## Table of minimum direct gaps: crystals of space group Pmm2 that contain oxygen

For 14 crystals of space group Pmm2 that contain oxygen, the minimum direct gaps were calculated with PBE0@PBE, using GPAW 26.7.0. The values are collected below. All structures used here come from an earlier relaxation with PBE. The column for mean atomic mass is taken from the formula alone.

```
crystal,mean atomic mass (u),minimum direct gap (eV)
KLaHf2O6,63.10,6.628
KLaZr2O6,45.64,6.356
BaSrHf2O6,67.79,6.173
SrZr2PbO6,57.33,5.617
KHf2BiO6,70.11,5.471
LiHf2AlO6,48.69,5.091
Ta2O5,63.13,5.074
Hf3SnO8,65.18,5.000
Ta3NbO10,56.84,4.945
KLiTa2O6,50.39,4.812
WMoO6,46.97,2.922
W3MoO12,52.47,2.612
AuSn2PO6,56.14,2.307
AuSn2BiO6,73.94,2.184
```

The minimum direct gap is largest for KLaHf2O6 (6.628 eV) and smallest for AuSn2BiO6 (2.184 eV). Sorted by minimum direct gap, the crystals show no clear pattern in their mean atomic masses.